Computed distance to the site's neighbours and maximum atomic spin moment for point defects in crystals that contain oxygen

Listed here are 9 point defects in crystals that contain oxygen together with their distance to the site's neighbours and maximum atomic spin moment. All values were obtained from PBE calculations carried out in VASP 6.6.1.

| crystal | crystal structure | defect | mean distance to neighbours (Å) | max. spin moment of an atom (μB) |
|---|---|---|---|---|
| SnSe2O6 | Pa-3 | Al-doped, cell of 36 atoms | 1.910 | 0.075 |
| ScAlO3 | R32 | 16.7% F | 2.088 | 0.394 |
| Zr2HfTiO8 | P-42m | 6.25% N | 2.141 | 0.479 |
| MgZnO2 | P3m1 | 16.7% Ag | 2.214 | 0.480 |
| LuBi2ClO4 | P4/mmm | 12.5% Ti | 1.944 | 0.661 |
| Ba2HfTiO6 | Fm-3m | Fe-doped, cell of 40 atoms | 2.029 | 3.278 |
| BaZrO3 | cubic perovskite | 25% Fe | 2.023 | 3.321 |
| Fe3O4 | Fd-3m | Mn-doped, cell of 28 atoms | 1.853 | 3.821 |
| HfMnO3 | R3c | Cu-doped, cell of 40 atoms | 2.505 | 4.359 |

Knowing the distance to the site's neighbours of a crystal in this table gives little indication of its maximum atomic spin moment. Taken as a group, the 3 crystals that contain hafnium average 2.225 Å in distance to the site's neighbours. The others average 2.005 Å.